**Mean nearest-neighbour distance and transverse speed of sound, crystals of space group P4/mmm**

Listed below are 8 crystals of space group P4/mmm. Their mean nearest-neighbour distance and transverse speed of sound were calculated in the unnamed plane-wave code with LDA.

| crystal | mean nearest-neighbour distance (Å) | transverse speed of sound (km/s) |
|---|---|---|
| CdAg | 2.852 | 1.48 |
| Sc2GaCo | 2.695 | 2.76 |
| Sc2AlCo | 2.706 | 3.08 |
| ZnFe2Co4Si | 2.375 | 3.43 |
| CaSn2PbO6 | 2.161 | 3.48 |
| FeCo2Ni | 2.430 | 3.51 |
| SrCaSn2O6 | 2.160 | 3.95 |
| HfTiN2 | 2.168 | 4.29 |

Mean nearest-neighbour distance is largest for CdAg (2.852 Å) and smallest for SrCaSn2O6 (2.160 Å). Transverse speed of sound tends to fall as mean nearest-neighbour distance rises in this table. For Sc2AlCo the mean nearest-neighbour distance is larger than for Sc2GaCo (2.706 Å, 2.695 Å), but the transverse speed of sound is higher (3.08 km/s, 2.76 km/s).

Some of these crystals exist only on paper, and calculations of this kind cannot tell whether they can be made.